## Crystals of space group Imm2: Debye temperature and minimum optical phonon frequency

The numbers below are calculated, not measured: Debye temperature and minimum optical phonon frequency for 10 crystals of space group Imm2, obtained with PBEsol in GPAW.

| crystal | elastic Debye temperature (K) | min. optical phonon at Γ (cm⁻¹) |
|---|---|---|
| TaMoC2 | 614 | 203 |
| TiCrSi2 | 580 | 166 |
| TaNbP2 | 484 | 163 |
| TaNbCS | 574 | 161 |
| Nb2AsP | 498 | 160 |
| Al3As2P | 419 | 92 |
| Al2InAsP2 | 377 | 78 |
| Al3SbAsP | 368 | 69 |
| InB2Sb2As | 363 | 60 |
| In3Sb2P | 221 | 41 |

There is a general tendency for the Debye temperature to be higher when the minimum optical phonon frequency is higher, but it is a tendency, not a strict rule. For TaNbP2 and TaNbCS, the minimum optical phonon frequency is 163 cm⁻¹ and 161 cm⁻¹, and the Debye temperature is 484 K and 574 K. Here the crystal with the higher minimum optical phonon frequency has the lower Debye temperature, against the tendency.